## Maximum atomic spin moments of crystals of four elements

Below are the maximum atomic spin moments of 17 crystals of four elements. We calculated them with LDA (VWN), using FLEUR. Before these calculations, each crystal structure had been relaxed with PBE. The mean atomic mass is not a calculated result. It follows directly from the formula.

```
crystal	structure	mean atomic mass (u)	max. spin moment of an atom (μB)
CaLiVF6	P-31c	23.55	1.65
MnFe4CoO8	F-43m	33.23	3.72
ZrTi2NbO8	P-1	33.99	0.00
MgVPCl	P4/mmm	35.42	2.41
NbCrCN	R3m	42.73	1.69
Sr2ZrRuO6	C2/m	46.35	1.23
Mn3CoNi2P3	Amm2	48.23	2.51
Al4Co2NiRh	P4/mmm	48.42	0.21
Sc2RuBiO6	R3	49.60	0.67
Sr2LaRuO6	R-3	51.12	1.75
HfTiVN3	Imm2	53.22	0.00
Ti3Co3SiGe2	P-6	54.86	0.00
Ba2NbRuO6	P4/mmm	56.46	0.45
ZrRuPb2O6	C2/m	70.27	1.20
TiNbCoRu	P4mm	75.19	0.88
MnNi4Pd2Pt	Pmmm	87.20	3.41
MnCo4Pd2Pt	Pmmm	87.32	3.18
```

These crystals show no clear relation between maximum atomic spin moment and mean atomic mass. 4 crystals in the table contain manganese. Their mean maximum atomic spin moment is 3.21 μB. The rest average 0.93 μB.